### Calculated density, volume per atom and band gap of crystals of space group Fm-3m that contain tin

We consider here 8 crystals of space group Fm-3m that contain tin, whose density, volume per atom and band gap were computed with r2SCAN+SOC in the unnamed code and are listed in the table that follows. The mean atomic mass is not a result of the calculations but follows directly from the chemical formula.

\begin{tabular}{lrrrr}
\hline
crystal & mean atomic mass (u) & density (g/cm³) & volume per atom (Å³) & band gap (eV) \\
\hline
TiSnPb2O6 & 68 & 8.8 & 12.85 & 2.81 \\
Ba2ZrSnO6 & 58 & 6.7 & 14.46 & 4.79 \\
Cs2SnBr6 & 96 & 4.3 & 36.82 & 1.73 \\
Sr2HfSnO6 & 57 & 6.9 & 13.65 & 4.87 \\
Sr2TiSnO6 & 44 & 5.7 & 12.65 & 3.57 \\
Sr2ZrSnO6 & 48 & 5.8 & 13.80 & 5.01 \\
Cu3Sn & 77 & 9.1 & 14.06 & 0.00 \\
Cs2SnCl6 & 66 & 3.4 & 31.99 & 3.18 \\
\hline
\end{tabular}

Taken as a whole, the table shows the band gap decreasing as the mean atomic mass increases, albeit not in every case. Compare Sr2HfSnO6 with Sr2TiSnO6. With 57 u against 44 u, Sr2HfSnO6 has a higher mean atomic mass, yet its band gap of 4.87 eV is larger than the 3.57 eV of Sr2TiSnO6. Averaged over the 5 crystals that contain oxygen, the band gap is 4.21 eV, compared with 1.64 eV for the others.